The table lists the ionisation energy, electron affinity and band gap of 10 films that contain indium, calculated with rev-vdW-DF2 in CP2K. The calculations used crystal structures that had been relaxed beforehand with PBE.

| crystal | crystal structure | film | ionisation energy (eV) | electron affinity (eV) | band gap (eV) |
|---|---|---|---|---|---|
| Ga2InN3(010) | Imm2 | 10.0 Å | 6.1 | 5.28 | 0.80 |
| ScInS3(10-10) | P6_3/mmc | 10.8 Å | 5.9 | 5.08 | 0.86 |
| InAuTeSe(11-20) | R3m | 6.8 Å | 5.0 | 4.77 | 0.23 |
| AlInAsP(11-20) | P3m1 | 6.2 Å | 5.5 | 4.64 | 0.82 |
| InBP2(11-20) | R3m | 3.7 Å | 5.6 | 4.35 | 1.22 |
| InTe(101) | I4/mcm | 11.0 Å | 4.7 | 4.31 | 0.43 |
| Al2InP3(100) | Cmc2_1 | 12.0 Å | 5.8 | 4.02 | 1.80 |
| Al2In3Sb3As2(100) | Imm2 | 4.4 Å | 4.9 | 3.94 | 0.98 |
| Ga4InAs2P3(11-20) | R3m | 4.0 Å | 5.4 | 3.73 | 1.72 |
| Sc4InN5(010) | Immm | 9.1 Å | 4.2 | 3.46 | 0.75 |

As a tendency, the electron affinity increases with the ionisation energy, so crystals with a higher ionisation energy mostly show a larger electron affinity. Al2InP3(100) goes against this tendency: its ionisation energy is higher than that of InAuTeSe(11-20) (5.8 eV against 5.0 eV), yet its electron affinity is smaller (4.02 eV against 4.77 eV). The highest ionisation energy belongs to Ga2InN3(010), at 6.1 eV, while Sc4InN5(010) has the lowest, at 4.2 eV.